Below, distance to the site's neighbours, change in volume per atom and substitution energy for 20 point defects in crystals that contain antimony. All of it was calculated in VASP 6.6.1 at the PBE level.

```
crystal,crystal structure,defect,mean distance to neighbours (Å),change in volume (%),substitution energy (eV)
SrZn2Sb2,P-3m1,"Cu-doped, cell of 30 atoms",2.708,-1.0,0.5
RuSbAs,Pmn2_1,"P-doped, −1% biaxial strain in the (010) plane, cell of 24 atoms",2.456,-0.4,-0.2
ScNiSb,half-Heusler,"Si-doped, cell of 24 atoms",2.558,-1.6,0.7
GaSb,wurtzite,"Cd-doped, cell of 36 atoms",2.789,0.5,0.5
Sb,R-3m,"As-doped, cell of 32 atoms",2.771,-0.9,0.1
In3SbP2,P3m1,"Se-doped, cell of 24 atoms",2.789,-0.4,-0.7
AlB4Sb5,R3m,"Se-doped, cell of 30 atoms",2.276,-0.9,1.2
CaMn2Sb2,P-3m1,"Bi-doped, cell of 30 atoms",2.799,0.7,0.6
In4SbP2N,P-4m2,"As-doped, cell of 32 atoms",2.640,0.7,0.0
AlGa2Sb3,P3m1,"Mg-doped, cell of 36 atoms",2.787,0.7,0.2
GaAlSb2,P-4m2,"Pb-doped, cell of 32 atoms",2.967,2.6,1.1
AgSbTe2,R-3m,"Mg-doped, cell of 28 atoms",2.987,0.9,-1.1
AlIn5Sb4As2,P3m1,"Si-doped, cell of 48 atoms",2.608,-1.2,0.9
In4SbAsP2,R3m,"Mg-doped, cell of 32 atoms",2.645,-0.8,-0.5
Al6Sb2As3P,Cm,"S-doped, cell of 24 atoms",2.501,-0.7,0.3
CaZn2Sb2,P-3m1,"Bi-doped, cell of 30 atoms",3.213,0.8,3.0
BaCaSb4,Pm,"Bi-doped, cell of 24 atoms",3.063,0.6,0.1
AlInSbP,P3m1,"Pb-doped, cell of 36 atoms",2.850,0.8,1.1
Hf3Sb,P6_3/mmc,"Pb-doped, cell of 24 atoms",3.164,0.6,0.9
AlGaSbAs,R3m,"Ge-doped, +2% biaxial strain in the (0001) plane, cell of 28 atoms",2.525,0.6,1.1
```

Crystals with a larger change in volume per atom tend to have a larger distance to the site's neighbours as well, though not in every case. The trend fails for Ge-doped AlGaSbAs and As-doped Sb. Ge-doped AlGaSbAs leads in change in volume per atom, 0.6 % to -0.9 %, and yet its distance to the site's neighbours of 2.525 Å is smaller than the 2.771 Å of As-doped Sb. For the 3 crystals that contain calcium, the mean distance to the site's neighbours comes to 3.025 Å. The others average 2.707 Å. The distance to the site's neighbours spans from Se-doped AlB4Sb5, at 2.276 Å, to Bi-doped CaZn2Sb2, at 3.213 Å.

The defect energies are for neutral defects, with atoms exchanged with the pure elements.